We computed the maximum atomic spin moment and gap between filled and empty levels of 11 point defects in crystals that contain carbon at the PBE level in SIESTA, and the table gathers the values.

| crystal | crystal structure | defect | max. spin moment of an atom (μB) | gap between filled and empty levels (eV) |
|---|---|---|---|---|
| NiCO3 | R-3c | 16.7% N | 1.291 | 0.0 |
| KSrCO3F | Amm2 | Bi-doped, +2% biaxial strain in the (11-20) plane, cell of 28 atoms | 0.568 | 0.7 |
| Si2SnC | R3m | Sn vacancy, cell of 27 atoms | 0.468 | 0.0 |
| CaCN2 | R-3m | C-on-N antisite, cell of 32 atoms | 0.417 | 0.0 |
| SiC | zinc blende | Si vacancy, cell of 31 atoms | 0.404 | 0.0 |
| Si2CN4 | Aea2 | N vacancy (3-fold site), cell of 27 atoms | 0.334 | 0.5 |
| HfSiC2 | R3m | Si vacancy, cell of 27 atoms | 0.328 | 0.0 |
| K2CaC2O6 | R-3m | 25% Sr | 0.230 | 0.7 |
| LiC | Immm | Al-doped, −1.5% biaxial strain in the (100) plane, cell of 32 atoms | 0.149 | 0.0 |
| Y2CBrN3 | Cmmm | 8.33% O | 0.137 | 0.1 |
| Al6C3N2 | R-3m | 16.7% O | 0.021 | 0.0 |

The maximum atomic spin moment ranges from 0.021 μB for Al6C3N2 with 16.7% O to 1.291 μB for NiCO3 with 16.7% N. The gap between filled and empty levels and the maximum atomic spin moment vary largely independently of each other across the table. Of the crystals listed, 3 contain oxygen. Their maximum atomic spin moment averages 0.696 μB, against 0.282 μB for the remaining ones.